### Computed volume per atom and formation energy of crystals that contain lead

Here are volume per atom and formation energy for 10 crystals that contain lead. The calculations used revPBE and were carried out in VASP. The mean atomic mass is not a result of the calculations. It follows from the formula.

```json
[
  {"crystal": "Cd2PbSe2S (P-3m1)", "volume per atom (Å³)": 25.29, "mean atomic mass (u)": 104, "formation energy (eV/atom)": -0.46},
  {"crystal": "Ge2Sn3Pb (P3m1)", "volume per atom (Å³)": 34.53, "mean atomic mass (u)": 118, "formation energy (eV/atom)": 0.15},
  {"crystal": "Sr2HfPbO6 (Fm-3m)", "volume per atom (Å³)": 15.16, "mean atomic mass (u)": 66, "formation energy (eV/atom)": -2.34},
  {"crystal": "Zn5PbS6 (P3m1)", "volume per atom (Å³)": 22.82, "mean atomic mass (u)": 61, "formation energy (eV/atom)": -0.65},
  {"crystal": "SnPbBiP (R3m)", "volume per atom (Å³)": 36.28, "mean atomic mass (u)": 141, "formation energy (eV/atom)": 0.22},
  {"crystal": "Mg2PbSe2S (P-3m1)", "volume per atom (Å³)": 23.28, "mean atomic mass (u)": 74, "formation energy (eV/atom)": -0.96},
  {"crystal": "Zn2PbSe2S (P-3m1)", "volume per atom (Å³)": 22.11, "mean atomic mass (u)": 88, "formation energy (eV/atom)": -0.38},
  {"crystal": "SnPbBiSb (R3m)", "volume per atom (Å³)": 35.84, "mean atomic mass (u)": 164, "formation energy (eV/atom)": 0.14},
  {"crystal": "MgPb2SeS2 (P3m1)", "volume per atom (Å³)": 25.44, "mean atomic mass (u)": 97, "formation energy (eV/atom)": -0.73},
  {"crystal": "Si3Pb3N8 (R-3m)", "volume per atom (Å³)": 12.10, "mean atomic mass (u)": 58, "formation energy (eV/atom)": 0.60}
]
```

The volume per atom ranges from 12.10 Å³ for Si3Pb3N8 to 36.28 Å³ for SnPbBiP. The volumes per atom mostly follow the mean atomic masses. A crystal with a higher mean atomic mass usually has a larger volume per atom.

Cd2PbSe2S and MgPb2SeS2 are one exception to this. The mean atomic mass of Cd2PbSe2S is higher (104 u against 97 u). Its volume per atom is smaller (25.29 Å³ against 25.44 Å³). The 3 crystals that contain tin have a mean volume per atom of 35.55 Å³. The others have a mean of 20.89 Å³.